Calculated formation energy and minimum optical phonon frequency of crystals that contain selenium

Calculations with MACE-MPA-0 in MACE give the formation energy and minimum optical phonon frequency of the 6 crystals that contain selenium listed below. The mean atomic mass in the table follows from the formula alone and needs no calculation.

| crystal | mean atomic mass (u) | formation energy (eV/atom) | min. optical phonon at Γ (cm⁻¹) |
|---|---|---|---|
| VWSe4 (Cmmm) | 91.8 | −0.330 | 22.4 |
| Cd2Hg2SeS3 (R3m) | 100.1 | −0.389 | 20.7 |
| SnPb2SeS2 (P3m1) | 112.7 | −0.505 | 26.0 |
| SnPb4Se2S3 (I4/mmm) | 120.2 | −0.519 | −101.5 |
| GaAgSeO (R3m) | 68.1 | −0.547 | −123.6 |
| MgCdSe2 (P3m1) | 73.7 | −0.947 | 46.8 |

The highest minimum optical phonon frequency belongs to MgCdSe2 (46.8 cm⁻¹), the lowest minimum optical phonon frequency to GaAgSeO (−123.6 cm⁻¹). Knowing the mean atomic mass of a crystal here says little about its minimum optical phonon frequency.

In the phonon table, a negative frequency stands for an imaginary one. An imaginary frequency means the structure is not stable in this form. Not all of these crystals are necessarily accessible. Calculations like these cannot decide that, and some structures exist only on paper.